### A table of energy of the first bright exciton, exciton binding energy and refractive index at 589 nm with excitons for crystals of three elements

For 7 crystals of three elements, the energy of the first bright exciton, exciton binding energy and refractive index at 589 nm with excitons were calculated with HSE06+BSE. The calculations were done in VASP 6.6.1. The table shows the results. The structures used here come from an earlier relaxation with r2SCAN. The mean atomic mass column was not calculated. It comes from the formula of each crystal.

```
crystal,first bright exciton (eV),binding energy of the lowest direct exciton (eV),mean atomic mass (u),"refractive index at 589 nm, with excitons"
Ca3PbF8 (Pm-3m),5.64,1.44,40,1.683
MgSiO3 (Cmcm),6.53,0.49,20,1.809
Sr6ZrO8 (Fm-3m),4.59,0.77,50,1.924
SrWO4 (I4_1/a),4.60,1.81,56,1.948
Mg2PN3 (Cmc2_1),5.32,0.74,20,2.068
Zr3HfO8 (P1),5.23,0.53,48,2.321
YCuO2 (R-3m),3.57,0.94,46,2.351
```

- Most crystals with a higher energy of the first bright exciton show a lower mean atomic mass. This does not have to hold for every pair.
- Comparing SrWO4 and YCuO2 shows an exception. The energy of the first bright exciton is higher for SrWO4 (4.60 eV) than for YCuO2 (3.57 eV). The mean atomic mass, however, is higher for SrWO4 (56 u) than for YCuO2 (46 u).
- Among these crystals, the energy of the first bright exciton is highest for MgSiO3, with 6.53 eV. It is lowest for YCuO2, with 3.57 eV.